Crystals that contain phosphorus compared by c-axis lattice thermal conductivity at 300 K, mean nearest-neighbour distance and density

This section collects c-axis lattice thermal conductivity at 300 K, mean nearest-neighbour distance and density for 6 crystals that contain phosphorus. The values are results of PET-MAD-S 1.6 calculations carried out with UPET. The mean atomic mass requires no calculation of the crystal. It is obtained from the formula alone.

```
crystal,structure,c-axis lattice thermal conductivity at 300 K (W/(m K)),mean nearest-neighbour distance (Å),mean atomic mass (u),density (g/cm³)
GaSiP,R3m,41,2.324,42.93,3.5
KZnP,P-6m2,3,2.709,45.15,3.1
AlInP2,P-4m2,25,2.426,50.94,3.7
Al2InAsP2,P3m1,14,2.425,50.94,3.7
AlInAsP,P3m1,30,2.458,61.92,4.2
AlIn3As2P2,R3m,14,2.523,72.90,4.7
```

The highest density in the table belongs to AlIn3As2P2, at 4.7 g/cm³, and the lowest to KZnP, at 3.1 g/cm³. There is a general tendency for the density to be higher in crystals whose mean atomic mass is higher. Against this trend, KZnP has a higher mean atomic mass than GaSiP (45.15 u versus 42.93 u), and still the density of KZnP is lower: 3.1 g/cm³ against 3.5 g/cm³. KZnP is less dense than GaSiP even though its atoms are heavier. The reason is that they take up more room, with a volume per atom of 24.1 Å³ against 20.2 Å³, and density is the mean atomic mass divided by the volume per atom. Crystals that contain arsenic, of which there are 3, show a mean density of 4.2 g/cm³, while the other crystals average 3.4 g/cm³.